We used GPAW with PBEsol to calculate the band gaps of 11 crystals that contain strontium, and the table summarizes what came out. The crystal structures had been relaxed beforehand with PBE. Unlike the other columns, the mean atomic mass comes straight from the chemical formula and was not calculated.

| crystal | band gap (eV) | mean atomic mass (u) |
|---|---|---|
| SrHfO3 (Imma) | 3.90 | 62.8 |
| Sr2NbInO6 (Fm-3m) | 3.40 | 47.9 |
| Sr2ZrHfO6 (P4/mmm) | 3.35 | 54.1 |
| Sr2ZrTiO6 (I4/m) | 2.58 | 41.0 |
| Sr2HfSnO6 (P4/mmm) | 2.34 | 56.8 |
| Ba2SrTi3O9 (P4mm) | 1.79 | 43.3 |
| Sr2TiNbO6 (P4/mmm) | 0.00 | 41.2 |
| BaSrHfTaO6 (F-43m) | 0.00 | 68.0 |
| Sr2CrO4 (I4/mmm) | 0.00 | 41.6 |
| SrZnPdPb2 (I-4m2) | 0.00 | 134.8 |
| BaSrTi2S6 (P4/mmm) | 0.00 | 51.3 |

Across this set, knowing the band gap of a crystal says little about its mean atomic mass.

Calculated band gaps at the PBEsol level tend to be smaller than measured ones.